**Bulk modulus and mean nearest-neighbour distance across crystals of space group P-62m that contain phosphorus**

The bulk modulus and mean nearest-neighbour distance below are computed values. We got them with PBEsol in VASP 6.6.1, for 10 crystals of space group P-62m that contain phosphorus. Don't count the mean atomic mass as a result. It comes from the formula alone.

\begin{tabular}{lrrr}
\hline
crystal & mean atomic mass (u) & bulk modulus (GPa) & mean nearest-neighbour distance (Å) \\
\hline
BaNaP & 64 & 36.46 & 3.098 \\
NaSrP & 47 & 40.61 & 2.988 \\
NaCaP & 31 & 45.46 & 2.885 \\
Ca3Ag3As2P & 69 & 72.23 & 2.776 \\
Ca3Ag3AsP2 & 65 & 75.45 & 2.740 \\
CaLiP & 26 & 53.19 & 2.738 \\
CaAgP & 60 & 77.94 & 2.721 \\
SrP & 59 & 48.79 & 2.668 \\
CaCuP & 45 & 84.54 & 2.626 \\
LiRuP & 46 & 155.86 & 2.372 \\
\hline
\end{tabular}

Put the bulk modulus next to the mean nearest-neighbour distance. Mostly, when one goes up, the other goes down. But look at Ca3Ag3AsP2 and SrP. Ca3Ag3AsP2 has the higher bulk modulus, 75.45 GPa against 48.79 GPa. Yet its mean nearest-neighbour distance is larger: 2.740 Å against 2.668 Å. For the mean nearest-neighbour distance, the two ends are BaNaP at 3.098 Å and LiRuP at 2.372 Å.